### Formation energy and minimum direct gap across crystals that contain nitrogen

Calculations with PBEsol, run in Quantum ESPRESSO 7.5, supply the formation energy and minimum direct gap of the 10 crystals that contain nitrogen in the table. Unlike the other columns, the mean atomic mass needs no calculation, since the formula fixes it.

\begin{tabular}{lrrr}
\hline
crystal & formation energy (eV/atom) & minimum direct gap (eV) & mean atomic mass (u) \\
\hline
Y4Sc3InN8 (P2/m) & -1.665 & 0.3 & 45 \\
CdGe2SnN4 (Cm) & 0.082 & 0.7 & 54 \\
Zr3N4 (Fd-3m) & -1.659 & 0.7 & 47 \\
YScInN3 (Cm) & -1.242 & 1.0 & 48 \\
Sc3GaInN5 (Cm) & -1.222 & 1.4 & 39 \\
YGa2InN4 (I-4) & -0.644 & 1.6 & 50 \\
Y3Al3Ga2N8 (Pm) & -1.185 & 1.9 & 37 \\
Hf2AgN3 (R-3m) & -1.317 & 1.9 & 84 \\
GaAlN2 (C2) & -0.865 & 2.2 & 31 \\
LaCN2F (Cmcm) & -1.761 & 2.6 & 40 \\
\hline
\end{tabular}

The mean atomic mass varies from crystal to crystal without any evident link to the formation energy. The formation energy ranges from -1.761 eV/atom for LaCN2F to 0.082 eV/atom for CdGe2SnN4. Some of these crystals exist only on paper, and calculations of this kind do not show whether all of them can be made.